### Crystals of space group R3m: minimum direct gaps

This entry covers 15 crystals of space group R3m. Their minimum direct gaps come from HSEsol calculations run in VASP 6.6.1. Each crystal structure had first been relaxed with PBEsol, and these calculations build on that. Keep in mind that the mean atomic mass comes straight from the formula, not from the calculations.

```
crystal      minimum direct gap (eV)  mean atomic mass (u)
ZnPb4Te4Se                     0.994                148.36
ZnHgTeSe                       0.532                118.14
Cd3Hg2Se3S2                    0.627                103.94
Zn3Hg2Se3S2                    0.688                 89.84
In2AsP                         0.757                 83.88
BaSrHf2O6                      5.138                 67.79
GaAlAs2                        1.814                 61.64
PbTiO3                         3.417                 60.61
AlGa3SbP3                      1.094                 56.35
BaSrZr2O6                      4.794                 50.34
MgZn2S3                        3.519                 41.87
SrTiO3                         3.784                 36.70
MgGeN2                         1.403                 31.24
Sc2O3                          5.230                 27.58
B2PN                           2.296                 16.65
```

The mean atomic mass mostly falls as the minimum direct gap rises. BaSrHf2O6 and MgGeN2 go against this: BaSrHf2O6 has a minimum direct gap of 5.138 eV and MgGeN2 one of 1.403 eV, but the mean atomic mass is 67.79 u for BaSrHf2O6 and 31.24 u for MgGeN2, so that of BaSrHf2O6 is higher.

Calculations of this type leave open whether every one of these crystals can be made, and some have only ever existed on paper.